Crystals of space group P4mm that contain phosphorus and their calculated mean nearest-neighbour distance and density

For 6 crystals of space group P4mm that contain phosphorus, the mean nearest-neighbour distance and density listed here were obtained from calculations with PBE+D3(BJ), carried out in VASP. The values of mean atomic mass are taken from the formula of each crystal and were not calculated.

\begin{tabular}{lrrr}
\hline
crystal & mean nearest-neighbour distance (Å) & mean atomic mass (u) & density (g/cm³) \\
\hline
In2SbP & 2.79 & 95.59 & 6.43 \\
Zn2HgBiP & 2.65 & 114.26 & 7.83 \\
Zn2HgSbP & 2.61 & 96.82 & 6.88 \\
Zn2HgAsP & 2.52 & 87.45 & 6.93 \\
Fe4AsPCl2 & 2.36 & 50.02 & 4.88 \\
AgPO2 & 1.94 & 42.71 & 5.82 \\
\hline
\end{tabular}

The largest mean nearest-neighbour distance in the table belongs to In2SbP (2.79 Å). The smallest is that of AgPO2 (1.94 Å). In general, a higher mean atomic mass is accompanied by a larger mean nearest-neighbour distance, though the relation is not strict.

Compare Zn2HgBiP and In2SbP: the mean atomic mass is higher for Zn2HgBiP (114.26 u against 95.59 u), whereas the mean nearest-neighbour distance of Zn2HgBiP is smaller (2.65 Å against 2.79 Å). This does not follow the tendency. The series Zn2HgAsP 2.52 Å, Zn2HgSbP 2.61 Å, Zn2HgBiP 2.65 Å differs in one element only, taken successively down a group, and the mean nearest-neighbour distance grows with each step.